# Crystals that contain sulfur: band gaps

The table below lists the band gaps of 14 crystals that contain sulfur, calculated with PBEsol0 in VASP 6.6.1. Structural relaxation had been performed separately, with PBEsol, before the values reported here were computed. Mean atomic masses are also listed. They follow from the formula of each crystal rather than from the calculations.

| crystal | structure | mean atomic mass (u) | band gap (eV) |
|---|---|---|---|
| Sb2SeSI2 | Pmn2_1 | 101.4 | 2.35 |
| Au8SO3 | P-42m | 138.0 | 2.33 |
| Hg2TeS | P-4m2 | 140.2 | 0.57 |
| Hg4SeS3 | P-43m | 122.2 | 0.77 |
| TiSO5 | Pnma | 22.8 | 4.41 |
| Zn8Cd2TeSeS8 | Pm | 60.5 | 2.30 |
| Zn2Cd2SeS3 | P3m1 | 66.3 | 2.39 |
| Na2HgSnSe3S | Cm | 79.3 | 1.87 |
| CaSO4 | F-43m | 22.7 | 7.51 |
| Sb4Se3SI4 | Pm | 105.3 | 2.28 |
| Pb2SeS | R-3m | 131.4 | 1.22 |
| CdHg2S3 | Cm | 101.6 | 1.46 |
| AgBiSCl2 | Cmcm | 84.0 | 2.62 |
| Mg6Te4SeS | C2/m | 63.9 | 1.79 |

The crystals CaSO4 and Hg2TeS mark the two ends of the range in band gap, with 7.51 eV and 0.57 eV, respectively. As a rule, though not without exceptions, a higher mean atomic mass is accompanied by a smaller band gap. Against this tendency, Sb2SeSI2 has a higher mean atomic mass than Mg6Te4SeS (101.4 u and 63.9 u) but a larger band gap (2.35 eV and 1.79 eV). Taken as a group, the 3 crystals that contain oxygen have a mean band gap of 4.75 eV, against 1.78 eV for the rest of the table.

The results say nothing about whether every crystal listed can be produced. Some of them are known only from calculations.